Calculations with r2SCAN in VASP were carried out for 15 crystals that contain indium, and the resulting mean nearest-neighbour distance, Young's modulus and transverse speed of sound are collected in the table.

```
crystal                mean nearest-neighbour distance (Å)  Young's modulus (GPa)  transverse speed of sound (km/s)
InBSbN (P3m1)                                         1.90                    128                               2.8
TaNbIn2O8 (P2)                                        1.96                    192                               3.2
Ga3InN4 (Cm)                                          1.97                    235                               3.8
AlIn3O4 (Amm2)                                        2.01                     80                               2.3
Sc2AlInN4 (P-4m2)                                     2.05                    143                               3.5
Sc4AlInN6 (C2/m)                                      2.17                    364                               5.4
Ba2InSbO6 (P4/mmm)                                    2.19                    212                               3.5
Sc3InN4 (R-3m)                                        2.26                    336                               5.0
Sc3InN (Pm-3m)                                        2.42                    210                               4.2
AlInSbP (P3m1)                                        2.50                     82                               2.7
InAgS2 (I-42d)                                        2.50                     41                               1.8
In4AsP3 (P-43m)                                       2.57                     85                               2.6
InAgTeSe (I2_12_12_1)                                 2.68                     37                               1.5
Al2GaInSb4 (P-4m2)                                    2.70                     74                               2.4
In2Ag2Te3Se (C2)                                      2.70                     38                               1.6
```

Of all entries, Sc4AlInN6 has the highest Young's modulus, at 364 GPa, while InAgTeSe has the lowest Young's modulus, at 37 GPa. A higher transverse speed of sound mostly goes together with a higher Young's modulus in this table. An exception is found for Sc2AlInN4 and TaNbIn2O8: Sc2AlInN4 has the higher transverse speed of sound of the two (3.5 km/s against 3.2 km/s), yet its Young's modulus is lower (143 GPa against 192 GPa).